Maximum atomic spin moments in crystals of four elements

The following table contains calculated maximum atomic spin moments for 15 crystals of four elements. The calculations used r2SCAN as implemented in VASP 6.6.1. The crystal structures were relaxed beforehand with PBE+U, a different method from the one used for these values. The mean atomic mass is determined by the formula and requires no calculation.

| crystal | mean atomic mass (u) | max. spin moment of an atom (μB) |
|---|---|---|
| Ni2AgAuF6 (Cmcm) | 53.6 | 1.7 |
| Ba2VFeO5 (Cc) | 51.3 | 3.8 |
| Ba5Fe4CO13 (Pm) | 49.1 | 4.0 |
| Na3TlCoO3 (Cc) | 47.5 | 2.5 |
| RbSrFeO3 (Cmce) | 46.2 | 3.9 |
| Nb2V2PtO9 (Cmc2_1) | 44.8 | 1.8 |
| Sr3Mn2MoO9 (P6_3/mmc) | 40.8 | 3.7 |
| Na3Mn2BiO6 (Fddd) | 40.3 | 4.5 |
| Cs2NaNi3F12 (C2/m) | 38.5 | 0.9 |
| SrCr4Ni3O12 (Im-3) | 33.2 | 2.2 |
| CdNi2P2O8 (Fddd) | 32.3 | 1.7 |
| VCuO2F2 (P2_1/c) | 30.7 | 0.8 |
| VMnO3F (Cmcm) | 28.8 | 3.7 |
| Li3Mn2FeO6 (C2/m) | 23.5 | 4.0 |
| Na3Li2NiO4 (Pmn2_1) | 20.6 | 1.9 |

In this table the maximum atomic spin moment and the mean atomic mass show no clear relation. Among the crystals, the 4 that contain manganese average 4.0 μB in maximum atomic spin moment, against 2.3 μB for the remainder.

It cannot be inferred from these calculations that all of the crystals are obtainable in practice, and some have so far been proposed only theoretically.